# Change in volume per atom and distance to the site's neighbours across point defects in crystals that contain gallium

Here are 9 point defects in crystals that contain gallium. We calculated their change in volume per atom and distance to the site's neighbours with r2SCAN, using the unnamed code.

| crystal | crystal structure | defect | change in volume (%) | mean distance to neighbours (Å) |
|---|---|---|---|---|
| ThGa2 | I4_1/amd | Ge-doped, +1.6% biaxial strain in the (001) plane, cell of 30 atoms | 0.00 | 2.48 |
| Ga2In6As7P | Pm | Si-doped, cell of 32 atoms | 0.12 | 2.41 |
| Ga13Ge2 | R-3m | Cl-doped, cell of 30 atoms | 0.63 | 2.39 |
| Ga3In2N5 | R3m | 12.5% Sn | 0.13 | 2.06 |
| GaAlN2 | P3m1 | Sn-doped, cell of 32 atoms | 3.57 | 2.11 |
| GaF3 | R-3c | Co-doped, cell of 32 atoms | 0.37 | 1.91 |
| MgGaInO4 | R3m | Pb-doped, cell of 28 atoms | 2.35 | 2.33 |
| Ga2Se2S | Imm2 | As-doped, cell of 45 atoms | −0.28 | 2.41 |
| GaFe3 | Cu3Au type | Si-doped, cell of 32 atoms | −0.75 | 2.55 |

- The change in volume per atom runs from −0.75 % for Si-doped GaFe3 up to 3.57 % for Sn-doped GaAlN2.
- Now compare the change in volume per atom with the distance to the site's neighbours. A larger change in volume per atom mostly comes with a smaller distance to the site's neighbours.
- But look at Cl-doped Ga13Ge2 and Ga3In2N5 with 12.5% Sn. Cl-doped Ga13Ge2 has the larger change in volume per atom, 0.63 % against 0.13 %. Yet its distance to the site's neighbours is larger: 2.39 Å against 2.06 Å.